The ionisation energy, electron affinity and minimum direct gap shown for the following 7 films with (110) faces were obtained by calculation, with optB86b-vdW as the method and VASP 6.6.1 as the code. All geometries had been relaxed with PBEsol prior to the calculations reported here.

\begin{tabular}{lrrrrr}
\hline
crystal & crystal structure & film & ionisation energy (eV) & electron affinity (eV) & minimum direct gap (eV) \\
\hline
LiAsSe2(110) & C2/m & 5.4 Å & 5.25 & 4.82 & 0.43 \\
GeSe2(110) & I-42d & 10.2 Å & 6.16 & 4.77 & 1.42 \\
GaN(110) & zinc blende & 6.4 Å & 6.00 & 4.39 & 1.75 \\
AlSb(110) & zinc blende & 17.5 Å & 4.96 & 4.32 & 1.24 \\
InP(110) & zinc blende & 12.5 Å & 5.30 & 4.24 & 1.06 \\
InCuTe2(110) & I-42d & 8.7 Å & 4.85 & 4.08 & 0.77 \\
BaTiS4(110) & C2/c & 12.7 Å & 4.94 & 3.62 & 1.34 \\
\hline
\end{tabular}

The ionisation energy is highest for GeSe2(110) and lowest for InCuTe2(110), with values of 6.16 eV and 4.85 eV. On the whole, the ionisation energy and the electron affinity rise together: a higher ionisation energy mostly goes with a larger electron affinity. For GaN(110) and LiAsSe2(110), the relation is reversed. The ionisation energy of GaN(110) is higher (6.00 eV against 5.25 eV), but its electron affinity is smaller (4.39 eV against 4.82 eV).